Table of ionisation energy, electron affinity and net spin moment per atom for films with (100) faces

For 7 films with (100) faces, the ionisation energy, electron affinity and net spin moment per atom were calculated with PBEsol in Quantum ESPRESSO and are given in the table.

```
crystal	crystal structure	film	ionisation energy (eV)	electron affinity (eV)	net moment per atom (μB)
Li2VAlO4(100)	Pmmn	10.1 Å	2.5	2.439	0.2
CsCrCl3(100)	C2/m	18.6 Å	3.1	2.924	0.8
YCrO3(100)	Pnma	5.5 Å	3.8	3.406	0.6
LiCoPO4(100)	I-4	9.5 Å	5.5	5.215	0.4
CoF2(100)	rutile	9.2 Å	5.7	5.625	1.0
MnZnCl2F2(100)	Cmmm	10.2 Å	6.0	5.181	0.8
HfVO4(100)	Cmmm	6.5 Å	6.1	5.773	0.2
```

Despite almost equal values of ionisation energy, 6.0 eV for MnZnCl2F2(100) and 6.1 eV for HfVO4(100), the net spin moment per atom is 0.8 μB for the one and 0.2 μB for the other. For these crystals, the net spin moment per atom shows no clear dependence on the ionisation energy. The 4 crystals that contain oxygen have a mean net spin moment per atom of 0.3 μB, the others one of 0.9 μB.